Crystals of space group P-3m1 that contain tin: Fermi velocity and lattice parameter c

Calculations with Quantum ESPRESSO at the PBEsol level have now been completed for 8 crystals of space group P-3m1 that contain tin, and the table gives their Fermi velocity and lattice parameter c. Only the mean atomic mass does not come from the calculations, since it follows directly from the formula.

| crystal | mean Fermi velocity (×10⁵ m/s) | c (Å) | mean atomic mass (u) |
|---|---|---|---|
| SiSn | 4.8 | 7.0955 | 73 |
| NiCuSn2 | 8.6 | 5.0420 | 90 |
| CoCuSn2 | 5.5 | 5.0431 | 90 |
| CdNiSn2 | 8.3 | 5.3828 | 102 |
| CuAgSn2 | 10.6 | 5.2989 | 102 |
| LiAuSn2 | 9.9 | 5.3278 | 110 |
| CuPtSn2 | 9.5 | 5.2270 | 124 |
| CuAuSn2 | 11.3 | 5.2321 | 124 |

- For Fermi velocity, the range runs from 4.8 ×10⁵ m/s for SiSn up to 11.3 ×10⁵ m/s for CuAuSn2.
- As a rule, a higher mean atomic mass goes along with a higher Fermi velocity in this table.
- The trend does not hold for CuPtSn2 and CuAgSn2. Although CuPtSn2 has the higher mean atomic mass (124 u against 102 u), its Fermi velocity is lower: 9.5 ×10⁵ m/s against 10.6 ×10⁵ m/s.